# Crystals of three elements and their calculated Young's modulus, volume per atom and density

For this numerical experiment the Young's modulus, volume per atom and density of 12 crystals of three elements were calculated with PBE+D4, using CP2K, and the results are collected in the following table. The column giving the mean atomic mass is determined by the formula of each crystal rather than by the calculations.

| crystal | structure | Young's modulus (GPa) | volume per atom (Å³) | density (g/cm³) | mean atomic mass (u) |
|---|---|---|---|---|---|
| CaMgCl4 | C2/m | 30.8 | 24.77 | 2.303 | 34.4 |
| Cs3RbH4 | Pm-3m | 19.6 | 30.46 | 3.327 | 61.0 |
| Al3BN4 | P-43m | 370.8 | 9.20 | 3.335 | 18.5 |
| Al2SbP | P-4m2 | 95.3 | 24.39 | 3.518 | 51.7 |
| Al3BAs4 | P-43m | 126.2 | 20.34 | 3.996 | 48.9 |
| K3SbTe4 | I-43m | 14.9 | 37.48 | 4.151 | 93.7 |
| Zn2SeS | P-4m2 | 78.8 | 21.18 | 4.740 | 60.4 |
| Cd4SeS3 | P-43m | 40.9 | 26.39 | 4.914 | 78.1 |
| Cd2SeS | P-4m2 | 40.4 | 27.24 | 5.118 | 84.0 |
| Cd4Se3S | P-43m | 38.5 | 28.12 | 5.305 | 89.8 |
| ZnCdSe2 | R3m | 51.4 | 25.84 | 5.394 | 83.9 |
| As2Te2Se | R-3m | 72.1 | 25.83 | 6.222 | 96.8 |

The Young's modulus of Al3BN4, 370.8 GPa, is the highest in the set, whereas that of K3SbTe4, 14.9 GPa, is the lowest. A general tendency emerges from the data, in that a smaller volume per atom is usually found in crystals with a higher Young's modulus. An exception to the trend appears when Cd4SeS3 is compared with CaMgCl4. The Young's modulus of Cd4SeS3, 40.9 GPa, is higher than that of CaMgCl4, 30.8 GPa, and still its volume per atom is larger, 26.39 Å³ against 24.77 Å³. The 3 crystals that contain aluminium have a mean Young's modulus of 197.4 GPa, while the remaining crystals average 43.0 GPa.